# Point defects in crystals that contain antimony, calculated maximum shift of a host atom, outward shift of the neighbours and defect formation energy

Below are maximum shift of a host atom, outward shift of the neighbours and defect formation energy of 8 point defects in crystals that contain antimony. All values were calculated in MACE 0.3.16 with MACE-MPA-0.

```
crystal    crystal structure                                                defect  max. shift of a host atom (Å)  mean outward shift of neighbours (Å)  defect formation energy (eV)
Cu3SbSe4               I-42m     Sb-on-Cu antisite (site 1 of 2), cell of 32 atoms                          0.358                                 0.305                         1.028
AlSb                      P1            Sb vacancy (site 5 of 5), cell of 29 atoms                          0.385                                 0.304                         0.936
Ga3Sb2As                P3m1                   Sb-on-As antisite, cell of 24 atoms                          0.162                                 0.115                         0.260
MnCoSb6                 C2/m                   Co-on-Mn antisite, cell of 32 atoms                          0.044                                -0.041                        -0.704
InAg9SnSb               P4mm  Ag vacancy (next to 8 Ag and 4 Sb), cell of 23 atoms                          0.071                                -0.044                         0.365
InBSbAs                 P3m1                   As-on-Sb antisite, cell of 36 atoms                          0.119                                -0.103                         0.276
GaIn3Sb3P               Pmm2            Sb vacancy (site 1 of 3), cell of 31 atoms                          0.830                                -0.625                         1.676
BSb                        –                   Sb vacancy, sheet, cell of 31 atoms                          2.841                                -1.144                         2.547
```

The highest defect formation energy belongs to the Sb vacancy in BSb, at 2.547 eV. The lowest defect formation energy belongs to the Co-on-Mn antisite in MnCoSb6, at -0.704 eV. Where the maximum shift of a host atom is larger, the defect formation energy is mostly higher as well. The trend does not hold for the Sb-on-As antisite in Ga3Sb2As and the Ag vacancy in InAg9SnSb. The Sb-on-As antisite in Ga3Sb2As has the larger maximum shift of a host atom, 0.162 Å against 0.071 Å, but its defect formation energy is lower, 0.260 eV against 0.365 eV. Each defect is neutral, and its energy assumes exchange of atoms with the pure elements.